Using VASP with PBE, I calculated the maximum shift of a host atom, outward shift of the neighbours and density of states near the Fermi level of 7 point defects in crystals that contain indium, as listed below.

```
crystal   crystal structure                                                                              defect  max. shift of a host atom (Å)  mean outward shift of neighbours (Å)  DOS within 0.4 eV of the Fermi level (states/eV per atom)
Ga2InBi3               P3m1                                Bi vacancy (next to 3 Ga and 1 In), cell of 23 atoms                          3.228                                  -0.8                                                        0.4
In2BAs3                P3m1  As vacancy (next to 1 B), +3% biaxial strain in the (0001) plane, cell of 23 atoms                          0.522                                   0.5                                                        0.2
AlInSbAs                R3m                                                 In-on-Sb antisite, cell of 28 atoms                          0.250                                  -0.1                                                        0.2
LuInAu2             Heusler                                                 Lu-on-Au antisite, cell of 32 atoms                          0.248                                   0.2                                                        0.4
LaIn5Ir              P4/mmm                                                        La vacancy, cell of 27 atoms                          0.148                                  -0.1                                                        0.4
ZnInAg6              P4/mmm                                                        In vacancy, cell of 31 atoms                          0.086                                  -0.1                                                        0.3
LaIn3            Cu3Au type                                                        In vacancy, cell of 31 atoms                          0.036                                   0.0                                                        0.5
```

The As vacancy in In2BAs3 had the largest outward shift of the neighbours in the table (0.5 Å), and the Bi vacancy in Ga2InBi3 had the smallest outward shift of the neighbours (-0.8 Å). The maximum shift of a host atom did not follow the outward shift of the neighbours in any clear way here.